### Computed formation energy and elastic constant C44, crystals that contain magnesium

The following table holds calculated formation energy and elastic constant C44 for 9 crystals that contain magnesium. We run all calculations with SevenNet-0 in SevenNet.

```
crystal,formation energy (eV/atom),C44 (GPa)
Mg2HfSiO6 (R3),-2.92,69.4
Mg4ZnCdO6 (P-3m1),-2.19,56.8
MgSc4ZnN4F4 (F-43m),-2.13,32.4
MgCdSn2O6 (R3),-1.77,40.4
MgCuO2 (P-6m2),-1.58,63.8
Mg4CuSe5 (I4/mmm),-0.94,27.1
Mg2Hg3SeS4 (R3m),-0.60,11.9
Mg2SiSnSb4 (I-4),-0.10,11.8
Mg2CdCu (Heusler),-0.05,25.5
```

At the top of the range for formation energy stands Mg2CdCu with -0.05 eV/atom. At the bottom stands Mg2HfSiO6 with -2.92 eV/atom. The table shows a tendency for elastic constant C44 to fall where formation energy rises.

One departure is seen for MgCuO2, whose formation energy of -1.58 eV/atom is higher than the -2.13 eV/atom of MgSc4ZnN4F4, while its elastic constant C44 of 63.8 GPa is higher than the 32.4 GPa of MgSc4ZnN4F4. A mean formation energy of -2.12 eV/atom holds for the 4 crystals that contain oxygen, against -0.76 eV/atom for the remaining ones. These results say nothing about whether every crystal here can actually be made. Some exist only on paper.